# Formation energy, isotopically pure lattice thermal conductivity at 300 K and volume per atom: results for crystals that contain arsenic

For 8 crystals that contain arsenic, formation energy, isotopically pure lattice thermal conductivity at 300 K and volume per atom were calculated with PET-OMat-S using UPET 0.3.1. The results are listed below.

| crystal | structure | formation energy (eV/atom) | lattice thermal conductivity at 300 K, single isotopes (W/(m K)) | volume per atom (Å³) |
|---|---|---|---|---|
| Ga2In2Bi3As | Pmm2 | −0.0026 | 3 | 34.2 |
| Al2InAs2P | P3m1 | −0.3909 | 16 | 24.4 |
| GaAlAs2 | Pmn2_1 | −0.4017 | 30 | 23.7 |
| AlGa2AsP2 | Imm2 | −0.4456 | 35 | 21.7 |
| RuAs2 | Pnnm | −0.3570 | 29 | 17.2 |
| B2SbAs | R3m | 0.2558 | 312 | 16.2 |
| BAs | wurtzite | 0.0036 | 941 | 14.0 |
| B6As | R-3m | −0.1421 | 117 | 9.3 |

BAs has the highest isotopically pure lattice thermal conductivity at 300 K, 941 W/(m K), and Ga2In2Bi3As the lowest, 3 W/(m K). Isotopically pure lattice thermal conductivity at 300 K generally runs against volume per atom: crystals whose volume per atom is larger mostly have a lower isotopically pure lattice thermal conductivity at 300 K. GaAlAs2 and RuAs2 do not fit this pattern. Volume per atom is larger for GaAlAs2 (23.7 Å³ against 17.2 Å³), while its isotopically pure lattice thermal conductivity at 300 K is higher (30 W/(m K) against 29 W/(m K)).